# A comparison of volume per atom, density and formation energy in crystals that contain hafnium

Calculations with PBE in VASP provided the volume per atom, density and formation energy of 14 crystals that contain hafnium, which are presented in the following table.

```
crystal,structure,volume per atom (Å³),density (g/cm³),formation energy (eV/atom)
Hf3CN2,Immm,11.966,13.311,-1.5667
Hf3TiN4,R-3m,11.187,11.863,-1.7359
Hf3Ti,P4/mmm,21.160,11.444,0.0869
HfTaO4,Cmmm,12.399,9.451,-3.0057
ZrHf2Ti2N5,Cm,11.043,9.232,-1.7219
HfRuSi2,Pmma,15.668,8.896,-0.5163
Hf2TiO6,P-3m1,10.411,8.876,-3.2296
HfGaN2F,P-6m2,12.437,7.883,-1.1610
HfPbSb2S2,P4mm,24.869,7.716,-0.4930
Hf2SiGeO8,Cmmm,10.795,7.508,-2.7176
KLaHf2Se6,P4/mmm,28.124,5.956,-1.3496
Ca2HfRuO6,P4/mmm,12.937,5.849,-2.4716
HfSnS4,R-3m,22.203,5.303,-0.6326
Zr2HfS6,Immm,20.324,5.023,-1.2537
```

On the whole, a higher formation energy is accompanied by a larger volume per atom. One departure from the trend concerns HfRuSi2 and KLaHf2Se6. With -0.5163 eV/atom against -1.3496 eV/atom, HfRuSi2 has the higher formation energy, but its volume per atom (15.668 Å³) is smaller than that of KLaHf2Se6 (28.124 Å³). With a volume per atom of 28.124 Å³, KLaHf2Se6 stands at the top of the set. Hf2TiO6 stands at the bottom, with 10.411 Å³. The mean volume per atom is 22.465 Å³ for the 3 entries that contain sulfur and 14.375 Å³ for all other entries. PBE usually gives volumes slightly larger than measured, and therefore densities that are slightly too low.